## Maximum atomic spin moment and lattice parameter c of crystals of the NiAs type from calculation

Using LDA in CP2K 2026.2, we calculated the maximum atomic spin moment and lattice parameter c of 10 crystals of the NiAs type, which the table below summarizes.

\begin{tabular}{lrr}
\hline
crystal & max. spin moment of an atom (μB) & c (Å) \\
\hline
FeAs & 1.046 & 4.795 \\
FeSb & 1.478 & 4.919 \\
FeTe & 2.034 & 5.248 \\
FeSe & 2.193 & 4.880 \\
CrAs & 2.450 & 5.486 \\
MnAs & 2.776 & 5.310 \\
CrSb & 2.955 & 5.718 \\
CrTe & 3.720 & 5.986 \\
MnSe & 4.137 & 5.951 \\
MnTe & 4.184 & 6.237 \\
\hline
\end{tabular}

A larger lattice parameter c is, in most cases, accompanied by a larger maximum atomic spin moment. FeSb departs from this trend. Its lattice parameter c is larger than that of FeSe (4.919 Å against 4.880 Å), yet its maximum atomic spin moment is smaller (1.478 μB against 2.193 μB). Averaged over the 4 crystals that contain iron, the maximum atomic spin moment is 1.688 μB, against 3.370 μB for the other crystals.